The table lists band gap and maximum atomic spin moment for 6 sheets that contain rhenium. All values were calculated with PBE in VASP 6.6.1. All crystal structures had been relaxed with PBEsol before these calculations.

```
crystal,band gap (eV),max. spin moment of an atom (μB)
ReW2MoSeS7,0.0,0.50
Na2ReI6,1.0,2.30
Na2ReI4Br2,1.0,2.32
Na2ReI3Br3,1.0,2.32
Na2ReIBr5,1.1,2.33
Na2ReBr6,1.2,2.34
```

No crystal in the table exceeds Na2ReBr6 in band gap, at 1.2 eV. None falls below ReW2MoSeS7, at 0.0 eV. Crystals with a larger band gap tend to have a larger maximum atomic spin moment.